### Computed mean nearest-neighbour distance, density and minimum direct gap of crystals of four elements

For 11 crystals of four elements we calculated the mean nearest-neighbour distance, density and minimum direct gap with r2SCAN+D3(BJ) in GPAW, and the table collects the results. The mean atomic mass is just the formula's atomic masses averaged, so it is not an output of the calculations.

```
crystal     structure  mean atomic mass (u)  mean nearest-neighbour distance (Å)  density (g/cm³)  minimum direct gap (eV)
Bi2Sb2Te5S       C2/m                   133                                3.007              6.8                     0.31
AgBiSCl2         Cmcm                    84                                2.644              5.9                     1.33
ZrSnSe2S2        P3m1                    72                                2.614              4.9                     1.58
AlInSbAs         Pmm2                    85                                2.574              5.0                     0.66
AlGaInAs3        P3m1                    73                                2.487              5.0                     0.47
GaInSbP          P3m1                    84                                2.485              5.2                     0.39
W2TeSeS2         P3m1                   106                                2.484              8.8                     1.36
CaMg2SbN       P4/mmm                    45                                2.408              4.1                     0.49
Zn3HgSe2S2       P3m1                    77                                2.399              5.8                     1.22
Ga3CuP2Se2      P-4m2                    62                                2.370              4.9                     0.88
Al2GaInN4       P-42m                    37                                1.941              5.2                     2.44
```

If you scan the density column, the top value belongs to W2TeSeS2 with 8.8 g/cm³ and the bottom value to CaMg2SbN with 4.1 g/cm³. As a rough pattern, crystals with a higher density also tend to have a higher mean atomic mass, though not every pair follows it.

One pair that breaks the pattern is Zn3HgSe2S2 and AlInSbAs. The density of Zn3HgSe2S2 is 5.8 g/cm³ and that of AlInSbAs is 5.0 g/cm³, yet the mean atomic mass of Zn3HgSe2S2, 77 u, is lower than the 85 u of AlInSbAs. The volume per atom of AlInSbAs is 28.2 Å³, against 22.3 Å³ for Zn3HgSe2S2. That is why AlInSbAs is less dense even though its atoms are heavier, since density is mean atomic mass divided by volume per atom. For the 5 crystals that contain sulfur, the density averages 6.4 g/cm³, compared with 4.9 g/cm³ for the remaining ones.